## Table of change in volume per atom, maximum gap near the Fermi level and maximum atomic spin moment for point defects in crystals that contain titanium

Listed are 8 point defects in crystals that contain titanium with their change in volume per atom, maximum gap near the Fermi level and maximum atomic spin moment, all calculated with r2SCAN+rVV10 as implemented in the unnamed plane-wave code.

| crystal | crystal structure | defect | change in volume (%) | max. gap near the Fermi level (eV) | max. spin moment of an atom (μB) |
|---|---|---|---|---|---|
| PbTiO3 | P4mm | Sc-doped, cell of 40 atoms | 0.9 | 2.08 | 0.15 |
| SrTiO3 | I4/mcm | Zn-doped, cell of 40 atoms | 0.5 | 1.83 | 0.19 |
| CaTiGeO5 | C2/c | Ga-doped, cell of 32 atoms | 1.2 | 2.96 | 0.28 |
| ZrTiO4 | P2/c | V-doped, cell of 36 atoms | -1.9 | 1.78 | 0.72 |
| TiO2 | rutile | 25% La | 26.6 | 1.77 | 0.75 |
| Zr2HfTiO8 | C222 | 25% V | -2.8 | 1.76 | 0.75 |
| Ti2GaPt2Sb | I-42d | V-doped, cell of 24 atoms | -0.2 | 0.32 | 1.54 |
| TiNiO3 | R-3 | 25% Fe | 0.8 | 1.52 | 3.48 |

The maximum atomic spin moments span 0.15 μB (Sc-doped PbTiO3) to 3.48 μB (TiNiO3 with 25% Fe). As a rule, though not strictly, the maximum atomic spin moment falls as the maximum gap near the Fermi level rises in this table. Ga-doped CaTiGeO5 and Sc-doped PbTiO3 go against this tendency: Ga-doped CaTiGeO5 has the larger maximum gap near the Fermi level (2.96 eV against 2.08 eV), yet its maximum atomic spin moment is larger (0.28 μB against 0.15 μB).